This table collects calculated values of effective electron mass, effective hole mass and band gap for 11 crystals of four elements. The calculations used PBE as implemented in FLEUR. Before these calculations, the structures were relaxed with PBEsol. No calculation enters the mean atomic mass. It is derived from the formula of each crystal.

| crystal | structure | mean atomic mass (u) | electron mass (mₑ) | hole mass (mₑ) | band gap (eV) |
|---|---|---|---|---|---|
| SrLaGaO4 | I4mm | 51.5 | 0.691 | 2.2 | 3.346 |
| Li2AlInSe4 | I-4 | 58.9 | 0.264 | 0.5 | 2.271 |
| HfSnN2F2 | P-4m2 | 60.5 | 0.344 | 1.6 | 1.658 |
| CaMg2BiAs | P3m1 | 74.5 | 0.090 | 0.2 | 0.605 |
| BaLaAlO4 | I4mm | 52.5 | 0.637 | 1.2 | 2.749 |
| CaLaAlO4 | I4mm | 38.6 | 0.664 | 1.4 | 3.109 |
| MgCdHgTe3 | P3m1 | 120.0 | 0.042 | 0.1 | 0.383 |
| Al2Ga3InN6 | P31m | 38.5 | 0.206 | 0.5 | 2.142 |
| K2Na2H3Cl | I4/mmm | 20.3 | 0.569 | 1.2 | 2.662 |
| Li2NbBiO6 | R-3 | 41.2 | 0.703 | 2.0 | 1.493 |
| CsPbBrCl2 | P4/mmm | 98.2 | 0.209 | 0.2 | 1.629 |

At 0.703 mₑ, the effective electron mass of Li2NbBiO6 is the largest in the table. At the other end stands MgCdHgTe3, with 0.042 mₑ. The effective electron mass broadly follows the effective hole mass. HfSnN2F2 and BaLaAlO4 form an exception. The effective hole mass of HfSnN2F2 (1.6 mₑ) is larger than that of BaLaAlO4 (1.2 mₑ). Even so, the effective electron mass of HfSnN2F2 (0.344 mₑ) is smaller than that of BaLaAlO4 (0.637 mₑ). Of the crystals in the table, 4 contain oxygen. Their effective electron mass averages 0.674 mₑ, against 0.246 mₑ for the others.

A calculation of this kind does not prove that a crystal can be made. Some of the crystals here exist only on paper.